Table of Debye temperature and mean nearest-neighbour distance for crystals of four elements

The table holds calculated Debye temperature and mean nearest-neighbour distance. It covers 10 crystals of four elements. The method is PET-OMat-S, and the program is UPET.

| crystal | elastic Debye temperature (K) | mean nearest-neighbour distance (Å) |
|---|---|---|
| Zn3Hg2Se3S2 (R3m) | 216.91 | 2.48 |
| SrLiTiH6 (F-43m) | 443.94 | 1.98 |
| BaSrHf2O6 (P4/mmm) | 481.75 | 2.26 |
| CdSnPbCl6 (P312) | 168.22 | 2.74 |
| TiNb2CN2 (I4/mmm) | 682.76 | 2.14 |
| MnCrSbP (P3m1) | 314.36 | 2.47 |
| NaLiNb2O6 (R3) | 410.87 | 1.99 |
| Al6CuPt3Rh2 (Cmmm) | 328.29 | 2.64 |
| Li2AlGa2Sn (Cm) | 254.27 | 2.68 |
| Al2Ga4As3P3 (Cm) | 382.94 | 2.41 |

A larger mean nearest-neighbour distance tends to go with a lower Debye temperature. Compare BaSrHf2O6 with NaLiNb2O6. The mean nearest-neighbour distance of BaSrHf2O6, 2.26 Å, is larger than the 1.99 Å of NaLiNb2O6. The Debye temperature of BaSrHf2O6, 481.75 K, is higher than the 410.87 K of NaLiNb2O6. This goes against the tendency. TiNb2CN2 and SrLiTiH6 are a further exception. TiNb2CN2 has the larger mean nearest-neighbour distance, at 2.14 Å against 1.98 Å. Its Debye temperature is still higher, at 682.76 K against 443.94 K. The Debye temperature ranges from 168.22 K for CdSnPbCl6 to 682.76 K for TiNb2CN2.